Crystals of space group P3_221: band gap, volume per atom and density

This table holds calculated band gap, volume per atom and density for 7 crystals of space group P3_221. The calculations used PBEsol as implemented in the unnamed code. Mean atomic mass is taken from the formula, not from the calculations.

| crystal | band gap (eV) | volume per atom (Å³) | mean atomic mass (u) | density (g/cm³) |
|---|---|---|---|---|
| CO2 | 6.14 | 7.14 | 15 | 3.413 |
| SiO2 | 5.72 | 12.83 | 20 | 2.592 |
| GeO2 | 3.36 | 13.64 | 35 | 4.246 |
| SnO2 | 1.78 | 16.67 | 50 | 5.004 |
| TiO2 | 3.43 | 19.62 | 27 | 2.253 |
| HgTe | 0.35 | 29.83 | 164 | 9.134 |
| Te | 0.00 | 32.05 | 128 | 6.611 |

Of all entries, Te shows the largest volume per atom (32.05 Å³) and CO2 the smallest volume per atom (7.14 Å³). A larger volume per atom mostly goes with a smaller band gap in this table. Compare TiO2 and GeO2: volume per atom 19.62 Å³ against 13.64 Å³, band gap 3.43 eV against 3.36 eV. Despite the larger volume per atom, TiO2 has the larger band gap. Band gaps from PBEsol are typically underestimated relative to measurement.